# How crystals of space group R3m compare in Fermi velocity and density of states near the Fermi level

Calculations with LDA (VWN) in FLEUR MaX-R8.1 supply the Fermi velocity and density of states near the Fermi level of 8 crystals of space group R3m, which the following table sets side by side. The structures come from an earlier relaxation with r2SCAN. One column, the mean atomic mass, stands apart: the formula determines it, not the calculations.

```
crystal  mean Fermi velocity (×10⁵ m/s)  mean atomic mass (u)  DOS within 0.2 eV of the Fermi level (states/eV per atom)
TaMoCN                             5.54                    76                                                       0.36
ZrTiGe                             2.19                    71                                                       0.54
TiWCN                              6.05                    64                                                       0.34
ZrTiSi                             2.35                    56                                                       0.50
ZrTiC                              3.14                    50                                                       0.56
V2GeC                              3.02                    47                                                       0.67
TiCuO2                             3.04                    36                                                       0.50
LiTiO2                             3.90                    22                                                       0.39
```

The Fermi velocity ranges from 2.19 ×10⁵ m/s for ZrTiGe up to 6.05 ×10⁵ m/s for TiWCN. Crystals with a higher Fermi velocity mostly have a lower density of states near the Fermi level. With a Fermi velocity of 3.14 ×10⁵ m/s, ZrTiC outranks ZrTiSi at 2.35 ×10⁵ m/s. Its density of states near the Fermi level, however, comes out higher: 0.56 states/eV per atom for ZrTiC against 0.50 states/eV per atom for ZrTiSi. Compare V2GeC and TiCuO2: almost equal in Fermi velocity (3.02 ×10⁵ m/s and 3.04 ×10⁵ m/s), they part ways in density of states near the Fermi level (0.67 states/eV per atom and 0.50 states/eV per atom).